# Table of surface energy, work function and band gap, films that contain antimony

Here are surface energy, work function and band gap of 10 films that contain antimony. Every number comes from an r2SCAN calculation in the unnamed plane-wave code.

```
crystal          crystal structure    film  surface energy (J/m²)  work function (eV)  band gap (eV)
InBSbN(11-20)                  R3m   5.4 Å                   0.60                 4.6          0.000
AuSnSb(001)                  P2_13  10.0 Å                   0.44                 4.4          0.000
ThSb2(100)                  P4/nmm  10.9 Å                   1.07                 4.2          0.000
Hf2AlPt2Sb(110)              I-42d   8.8 Å                   1.93                 4.1          0.000
AlIn2SbP2(100)                I4mm   5.6 Å                   0.56                 4.4          0.000
Ni2SbAs(11-20)               P-6m2   9.4 Å                   1.00                 4.8          0.000
InNiPdSb(100)               Pmn2_1   5.5 Å                   1.07                 4.3          0.000
Hf2InPt2Sb(110)              I-42d   8.9 Å                   1.85                 4.3          0.000
AgSbSe(010)                   Pnma  10.7 Å                   0.37                 4.9          0.000
InSb(100)                    I-4m2  11.9 Å                   0.39                 4.4          0.000
```

Sorting by work function roughly reverses the order by surface energy, with a larger work function usually meaning a lower surface energy. The tendency breaks for Ni2SbAs(11-20) and AuSnSb(001). Although the work function of Ni2SbAs(11-20) (4.8 eV) is larger than that of AuSnSb(001) (4.4 eV), the surface energy of Ni2SbAs(11-20) (1.00 J/m²) is higher than that of AuSnSb(001) (0.44 J/m²). Another case of this kind concerns InBSbN(11-20) and InSb(100). Of the two, InBSbN(11-20) has the larger work function, 4.6 eV as opposed to 4.4 eV, whereas its surface energy is higher: 0.60 J/m² against 0.39 J/m² for InSb(100). Surface energy ranges from 0.37 J/m² for AgSbSe(010) to 1.93 J/m² for Hf2AlPt2Sb(110).